The table lists the volume per atom and minimum direct gap of 12 crystals that contain antimony, calculated with r2SCAN+D3(BJ)-ATM in the unnamed plane-wave code.

```
crystal             volume per atom (Å³)  minimum direct gap (eV)
GeSbTe3 (R-3)                      32.99                    0.415
TaSbBr8 (P2/m)                     31.79                    0.541
Al2GaIn2Sb5 (R3m)                  31.18                    0.285
Al2GaSb3 (P3m1)                    28.91                    0.932
AgSbS (Pnma)                       26.70                    0.336
Ga3Sb2P (Imm2)                     25.36                    0.575
Al5SbAs4 (Imm2)                    23.82                    1.210
BSb (zinc blende)                  17.89                    2.936
K2Al2Sb2O7 (P-3m1)                 16.89                    4.033
Sn2Sb2O7 (Fd-3m)                   13.16                    2.685
Ba2AlSbO6 (P4/mmm)                 12.75                    1.554
BSbO4 (I4_1/amd)                    8.94                    2.507
```

There is a general tendency for the minimum direct gap to be smaller where the volume per atom is larger. The tendency does not hold for BSb and Ba2AlSbO6. The volume per atom of BSb, 17.89 Å³, is larger than that of Ba2AlSbO6, 12.75 Å³, but its minimum direct gap, 2.936 eV, is larger than the 1.554 eV of Ba2AlSbO6. A further case is given by K2Al2Sb2O7, whose volume per atom is 16.89 Å³ and thus larger than that of BSbO4 (8.94 Å³). Its minimum direct gap, however, is larger: 4.033 eV for K2Al2Sb2O7 against 2.507 eV for BSbO4. Among the 4 crystals that contain oxygen, the volume per atom averages 12.94 Å³, and among the others it averages 27.33 Å³.